We start from a table of 7 crystals that contain sodium. The columns give the density, band gap, mean nearest-neighbour distance and formation energy, which were obtained from PBE calculations run in CP2K.

\begin{tabular}{lrrrrr}
\hline
crystal & structure & density (g/cm³) & band gap (eV) & mean nearest-neighbour distance (Å) & formation energy (eV/atom) \\
\hline
NaS & P-62m & 1.960 & 0.7 & 2.54 & -0.8483 \\
Na4WMoO8 & F-43m & 4.198 & 4.4 & 1.98 & -2.1394 \\
Na2ZrMoO6 & R3 & 4.321 & 2.0 & 2.04 & -2.3712 \\
NaInO & P4/mmm & 4.783 & 0.0 & 2.32 & -0.9054 \\
NaLaZrTiO6 & P2/m & 5.113 & 1.9 & 2.11 & -3.0582 \\
Na2InAuP2 & P-4m2 & 5.313 & 0.0 & 2.79 & -0.2301 \\
NaLaHf2O6 & Fm-3m & 7.490 & 3.1 & 2.21 & -3.2234 \\
\hline
\end{tabular}

Comparing the columns, crystals with a larger mean nearest-neighbour distance mostly have a smaller band gap. A departure from this is found for NaS and NaInO. Although the mean nearest-neighbour distance of NaS is larger (2.54 Å versus 2.32 Å), its band gap is larger (0.7 eV versus 0.0 eV).